### Density and lattice parameter a of crystals of space group Fm-3m that contain oxygen

The density and lattice parameter a of 8 crystals of space group Fm-3m that contain oxygen are tabulated below. I obtained them from calculations with MACE-MPA-0, carried out in MACE. Unlike the calculated columns, the mean atomic mass needs nothing beyond the formula.

| crystal | mean atomic mass (u) | density (g/cm³) | a (Å) |
|---|---|---|---|
| BaSrTi2O6 | 42 | 5.45 | 7.9789 |
| Sr2ZrNbO6 | 46 | 5.34 | 8.2718 |
| BaSrZr2O6 | 50 | 5.53 | 8.4536 |
| BaSrNb2O6 | 51 | 6.04 | 8.2300 |
| Ba2LuSbO6 | 67 | 7.42 | 8.4211 |
| BaSrHf2O6 | 68 | 7.74 | 8.3467 |
| Ba2TaBiO6 | 76 | 7.66 | 8.7040 |
| TaSnPb2O6 | 81 | 9.48 | 8.2797 |

Sorting the table by mean atomic mass puts most crystals in a similar order by density, so a higher mean atomic mass usually means a higher density. I find that Sr2ZrNbO6 and BaSrTi2O6 break the tendency. Sr2ZrNbO6 has the higher mean atomic mass (46 u to 42 u), while its density, 5.34 g/cm³, is lower than that of BaSrTi2O6, 5.45 g/cm³. Along the series BaSrTi2O6 5.45 g/cm³, BaSrZr2O6 5.53 g/cm³, BaSrHf2O6 7.74 g/cm³, only one element changes, moving down its group, and the density rises at every step. The density ranges from 5.34 g/cm³ for Sr2ZrNbO6 to 9.48 g/cm³ for TaSnPb2O6. I split the table into the 5 crystals that contain strontium and the remainder. The mean density is 6.02 g/cm³ in the first group and 8.19 g/cm³ in the second.